This page gathers net spin moment per atom and mean nearest-neighbour distance for 11 films that contain chromium. None of these numbers are measured. They come from PBE calculations run in VASP.

```
crystal          crystal structure                     film  net moment per atom (μB)  mean nearest-neighbour distance (Å)
VCrNi4(010)                      –   7 Å, Cr at the surface                      0.52                                 2.46
CrAuS2(11-20)                 R-3m                    3.6 Å                      0.75                                 2.29
VCr2Te4(001)                  C2/m                    6.1 Å                      0.75                                 2.56
CrTe(10-10)              NiAs type                   10.7 Å                      1.98                                 2.83
NaCrSe2(11-20)                R-3m                    3.8 Å                      0.75                                 2.54
CrMoSiGe(001)                 P2_1                    4.8 Å                      0.36                                 2.44
YCrO3(100)                    Pnma                   11.2 Å                      0.60                                 2.01
Li2CrO3(001)                  C2/c                    9.3 Å                      0.33                                 1.82
Cr3GeSb2(10-10)                  –  10 Å, Ge at the surface                      1.37                                 2.62
VCrO4(110)                  I4_1md                    9.1 Å                      0.50                                 1.80
CrO2(001)                 P4_2/mnm                    5.8 Å                      0.67                                 1.76
```

The largest mean nearest-neighbour distance in the table belongs to CrTe(10-10) (2.83 Å). The smallest mean nearest-neighbour distance belongs to CrO2(001) (1.76 Å). If you compare pairs of crystals, the one with the larger net spin moment per atom mostly also has the larger mean nearest-neighbour distance. The tendency does not hold for CrO2(001) and CrMoSiGe(001). The net spin moment per atom of CrO2(001) is 0.67 μB and that of CrMoSiGe(001) is 0.36 μB, but the mean nearest-neighbour distance of CrO2(001) (1.76 Å) is smaller than that of CrMoSiGe(001) (2.44 Å). A further counterexample: CrAuS2(11-20) has a larger net spin moment per atom than VCrNi4(010) (0.75 μB and 0.52 μB), yet the mean nearest-neighbour distance of CrAuS2(11-20) is smaller, at 2.29 Å against 2.46 Å for VCrNi4(010).